I have now computed minimum optical phonon frequency and mean nearest-neighbour distance for 7 crystals that contain germanium with PBEsol, running CP2K, and the results are collected in the following table.

```
crystal   structure  min. optical phonon at Γ (cm⁻¹)  mean nearest-neighbour distance (Å)
NbGe2        I4/mmm                              161                                 2.78
Si3Ge4Sn      I-42m                               73                                 2.45
GeSnTeS         R3m                               71                                 2.84
GeSnSe4        Imma                               37                                 2.63
HfGeO4         Amm2                               22                                 1.80
Si2GeS6        C222                              -58                                 2.16
SiGeSnO6         P2                             -117                                 1.70
```

NbGe2 comes out with the highest minimum optical phonon frequency in the table, 161 cm⁻¹, while the lowest minimum optical phonon frequency, -117 cm⁻¹, belongs to SiGeSnO6. As far as I can see, the mean nearest-neighbour distance tends to follow the minimum optical phonon frequency: where the minimum optical phonon frequency is higher, the mean nearest-neighbour distance is usually larger too. I note an exception in NbGe2 compared with GeSnTeS: its minimum optical phonon frequency is higher (161 cm⁻¹ versus 71 cm⁻¹), while its mean nearest-neighbour distance is smaller (2.78 Å versus 2.84 Å). For the 3 entries that contain silicon, I get a mean minimum optical phonon frequency of -34 cm⁻¹. The other crystals give a mean of 73 cm⁻¹.

A note on the phonon table: I give imaginary frequencies as negative values. Wherever one appears, the structure is not stable in the form shown.